Computed degree of spin polarisation near the Fermi level and net spin moment per atom of crystals of space group P4mm

Below are the degree of spin polarisation near the Fermi level and net spin moment per atom of 17 crystals of space group P4mm. These were computed, not measured. We used PBE as run in GPAW. The geometries came from an earlier relaxation with PBEsol.

```
crystal      degree of spin polarisation (%)  net moment per atom (μB)
CoCuAg2                                 69.5                      0.41
Co3Ni3Cu2                               69.0                      0.82
Mg2Fe3Co3C2                             67.6                      0.51
CoAg                                    65.9                      0.81
Fe2Co3Pd3                               57.8                      1.46
AlFeCoNi                                57.1                      1.10
Fe4SbAs                                 42.5                      1.18
Fe3NiPt                                 39.9                      1.79
Fe2Co3Pt3                               39.5                      1.43
Fe3CoPt                                 32.1                      2.04
Mn3Co3Sn2                               30.2                      1.33
Na2Mn2CS                                21.6                      0.35
PtRuSiGe                                18.9                      0.11
Mn3Fe3Sn2                               18.3                      1.62
Mn3Ir3Sn2                               13.2                      1.03
Mn3GaCo3Ge                               5.5                      1.18
MnFeCo3Ni3                               1.0                      1.32
```

No clear pattern connected net spin moment per atom with degree of spin polarisation near the Fermi level among these crystals. The highest degree of spin polarisation near the Fermi level belonged to CoCuAg2. It came to 69.5 %. The lowest belonged to MnFeCo3Ni3, at 1.0 %. Not all of these crystals are known to be makeable. Some exist only as calculations.